**Elastic constant C13 and Young's modulus of selected crystals of space group P3m1 that contain phosphorus**

Using UPET at the PET-OMat-S level, the elastic constant C13 and Young's modulus were obtained for 15 crystals of space group P3m1 that contain phosphorus. They are listed below.

| crystal | C13 (GPa) | Young's modulus (GPa) |
|---|---|---|
| AlIn7Sb5P3 | 24.85 | 50 |
| In6Sb3As2P | 24.47 | 52 |
| In6SbAs4P | 25.68 | 61 |
| Al4In2BiAs4P | 34.19 | 70 |
| Al4In2As3P3 | 36.04 | 88 |
| CaMg2AsP | 25.49 | 91 |
| GaInP2 | 30.01 | 94 |
| AlGa2In3P6 | 32.78 | 94 |
| AlGa5As2P4 | 27.93 | 100 |
| Ga6SbP5 | 30.27 | 101 |
| In6PN5 | 66.46 | 111 |
| Al6AsP5 | 36.72 | 114 |
| AlGa2P3 | 35.72 | 121 |
| Ga6PN5 | 69.18 | 204 |
| Al6PN5 | 96.11 | 227 |

The highest elastic constant C13 belongs to Al6PN5 (96.11 GPa) and the lowest to In6Sb3As2P (24.47 GPa). The Young's modulus and the elastic constant C13 tend to rise together.

The tendency does not hold for AlGa5As2P4 and Al4In2BiAs4P. Although AlGa5As2P4 has the higher Young's modulus of the two (100 GPa, 70 GPa), its elastic constant C13 of 27.93 GPa is lower than the 34.19 GPa of Al4In2BiAs4P. Likewise, Ga6SbP5 and Al4In2As3P3 do not follow the pattern. Ga6SbP5 has the higher Young's modulus, 101 GPa against 88 GPa. Its elastic constant C13, however, is lower than the one obtained for Al4In2As3P3: 30.27 GPa compared with 36.04 GPa. The mean elastic constant C13 is 77.25 GPa over the 3 crystals that contain nitrogen and 30.35 GPa over the remainder.